The values in the following table are the maximum shift of a host atom, outward shift of the neighbours and defect formation energy of 10 copper vacancies in crystals that contain oxygen. I obtained them from r2SCAN calculations carried out in the unnamed plane-wave code.

| crystal | crystal structure | defect | max. shift of a host atom (Å) | mean outward shift of neighbours (Å) | defect formation energy (eV) |
|---|---|---|---|---|---|
| Ga4InCu3O8 | Pmm2 | Cu vacancy (site 1 of 3), cell of 31 atoms | 0.08 | 0.080 | 1.180 |
| GaInCu2O4 | C2/m | Cu vacancy, cell of 31 atoms | 0.09 | 0.033 | 1.140 |
| InCu7O4 | C2/m | Cu vacancy (site 2 of 4), cell of 23 atoms | 0.11 | 0.085 | 0.522 |
| LaCu7O12 | Im-3 | Cu vacancy (6-fold site), cell of 39 atoms | 0.18 | 0.122 | 4.033 |
| Cu6SnO8 | Fm-3m | Cu vacancy, cell of 29 atoms | 0.19 | 0.190 | 1.607 |
| CuO | P4_2/mmc | Cu vacancy, cell of 31 atoms | 0.21 | 0.206 | -0.004 |
| Ba2Cu3O5 | Cmmm | Cu vacancy (site 2 of 2), cell of 49 atoms | 0.26 | 0.211 | 1.273 |
| Ba2YCu3O8 | P4/mmm | Cu vacancy (6-fold site), cell of 27 atoms | 0.28 | 0.167 | 5.103 |
| InCu3O2 | R-3m | Cu vacancy, cell of 23 atoms | 0.31 | 0.092 | 0.269 |
| Na2Cu2TeO6 | C2/m | Cu vacancy, cell of 32 atoms | 0.35 | 0.233 | 2.524 |

No crystal here exceeds the maximum shift of a host atom of the Cu vacancy in Na2Cu2TeO6, which is 0.35 Å, and none falls below that of the Cu vacancy in Ga4InCu3O8, which is 0.08 Å. I see a general tendency for the outward shift of the neighbours to be larger in crystals whose maximum shift of a host atom is larger. The Cu vacancy in InCu3O2 has a larger maximum shift of a host atom than the Cu vacancy in Cu6SnO8 (0.31 Å against 0.19 Å), yet its outward shift of the neighbours is smaller: 0.092 Å against 0.190 Å.

The defects are neutral, and their energies are for atoms exchanged with the pure elements.